# Calculated volume per atom and lattice parameter c of crystals of space group P4/nmm that contain fluorine

The table below lists the volume per atom and lattice parameter c of 9 crystals of space group P4/nmm that contain fluorine, calculated with PET-OMAD-S in UPET.

| crystal | volume per atom (Å³) | c (Å) |
|---|---|---|
| BaZnSbF | 23.382 | 9.6206 |
| SrAgTeF | 21.878 | 9.4974 |
| BaZnAsF | 20.840 | 9.4413 |
| BaCuTeF | 22.246 | 9.3281 |
| CaZnSbF | 19.387 | 9.1514 |
| SrZnAsF | 18.651 | 9.0065 |
| CaZnAsF | 16.901 | 8.6822 |
| SrBrF | 21.226 | 7.3282 |
| LaOF | 16.615 | 6.3523 |

The largest lattice parameter c in the table belongs to BaZnSbF, at 9.6206 Å, and the smallest to LaOF, at 6.3523 Å. As a rule, though not in every case, the volume per atom is larger where the lattice parameter c is larger. Compare CaZnSbF with SrBrF: the former has the larger lattice parameter c, at 9.1514 Å against 7.3282 Å, but its volume per atom of 19.387 Å³ is smaller than the 21.226 Å³ of SrBrF.